A survey of density of states near the Fermi level and Fermi velocity in crystals that contain tantalum

Calculations with PBE in SIESTA supplied the density of states near the Fermi level and Fermi velocity for the 7 crystals that contain tantalum listed here. Before these calculations, the structures were relaxed with a different method, r2SCAN. The column for mean atomic mass stands apart from the others, since it is obtained from the formula alone.

| crystal | mean atomic mass (u) | DOS within 0.2 eV of the Fermi level (states/eV per atom) | mean Fermi velocity (×10⁵ m/s) |
|---|---|---|---|
| TaNbW2 (P2/m) | 160.4 | 0.712 | 5.63 |
| TiTaRu2 (P4/mmm) | 107.7 | 0.810 | 3.05 |
| TiTaRu2 (P-6m2) | 107.7 | 0.942 | 3.58 |
| TaAl (Cmmm) | 104.0 | 0.365 | 5.72 |
| TaWSiC (Pmm2) | 101.2 | 0.422 | 4.00 |
| TaWN2 (P3m1) | 98.2 | 0.758 | 2.59 |
| TaWC2 (P4/mmm) | 97.2 | 0.394 | 8.52 |

- Crystals with a higher density of states near the Fermi level tend, on the whole, to have a lower Fermi velocity.
- The tendency does not hold everywhere. For TiTaRu2 (P-6m2), the density of states near the Fermi level is 0.942 states/eV per atom, above the 0.758 states/eV per atom of TaWN2, but the Fermi velocity of TiTaRu2 (P-6m2), 3.58 ×10⁵ m/s, is higher than that of TaWN2, 2.59 ×10⁵ m/s.
- The spread in density of states near the Fermi level is bounded by TaAl, at 0.365 states/eV per atom, and TiTaRu2 (P-6m2), at 0.942 states/eV per atom.